# Crystals that contain sulfur: calculated minimum direct gaps

For 8 crystals that contain sulfur, the minimum direct gaps were calculated with PBEsol+D3(BJ) using Quantum ESPRESSO, and the results are collected in the table below. These calculations start from structures that had already been relaxed with PBE. Unlike the other columns, the mean atomic mass requires no calculation, as it is fixed by the formula.

<table>
<tr><th>crystal</th><th>structure</th><th>mean atomic mass (u)</th><th>minimum direct gap (eV)</th></tr>
<tr><td>ZnCdSeS</td><td>R3m</td><td>72</td><td>0.4</td></tr>
<tr><td>Ba4Cu2S3O3</td><td>Cm</td><td>68</td><td>0.3</td></tr>
<tr><td>MgS</td><td>P6_3mc</td><td>28</td><td>3.2</td></tr>
<tr><td>CdS</td><td>P6_3mc</td><td>72</td><td>0.9</td></tr>
<tr><td>Mg3Zn3Se5S</td><td>Cm</td><td>58</td><td>1.5</td></tr>
<tr><td>ZnS</td><td>R3m</td><td>49</td><td>1.9</td></tr>
<tr><td>Cd3PbSe2S2</td><td>Pm</td><td>96</td><td>1.2</td></tr>
<tr><td>ZnS</td><td>P6_3mc</td><td>49</td><td>1.9</td></tr>
</table>

- The largest minimum direct gap in the table belongs to MgS, at 3.2 eV, and the smallest to Ba4Cu2S3O3, at 0.3 eV.
- On the whole, the mean atomic mass tends to fall as the minimum direct gap rises.
- Cd3PbSe2S2 and Ba4Cu2S3O3 go against this tendency. Cd3PbSe2S2 has the larger minimum direct gap (1.2 eV against 0.3 eV), yet its mean atomic mass is higher (96 u against 68 u).
- For the 3 entries that contain cadmium, the mean minimum direct gap comes to 0.8 eV. For all other entries it is 1.8 eV.